### Table of electron affinity and ionisation energy for films with (0001) faces

The table lists the electron affinity and ionisation energy of 9 films with (0001) faces, calculated with PBE in VASP.

```
crystal,crystal structure,film,electron affinity (eV),ionisation energy (eV)
NaLi2Bi(0001),–,"8 Å, Na at the surface",1.8,1.95
MgO(0001),P6_3/mmc,8.5 Å,2.2,5.56
Na3Sb(0001),P6_3/mmc,14.3 Å,2.3,2.84
NaMo3S3(0001),P6_3/m,4.4 Å,4.0,4.14
Ge4H(0001),–,"13 Å, H-capped, H at the surface",4.2,4.36
MgZnSn2O6(0001),–,"10 Å, Zn at the surface",4.4,6.88
GaInO3(0001),R-3,9.5 Å,4.5,6.26
Ni2O3(0001),R-3c,4.4 Å,5.1,5.42
Ge3N4(0001),P6_3/m,7.8 Å,5.3,5.95
```

Crystals with a larger electron affinity mostly have a higher ionisation energy as well. Compare NaMo3S3(0001) and MgO(0001): the electron affinity of NaMo3S3(0001) is larger (4.0 eV against 2.2 eV), but its ionisation energy is lower (4.14 eV against 5.56 eV). Crystals that contain sodium (3 in the table) average 2.7 eV in electron affinity, the rest 4.3 eV.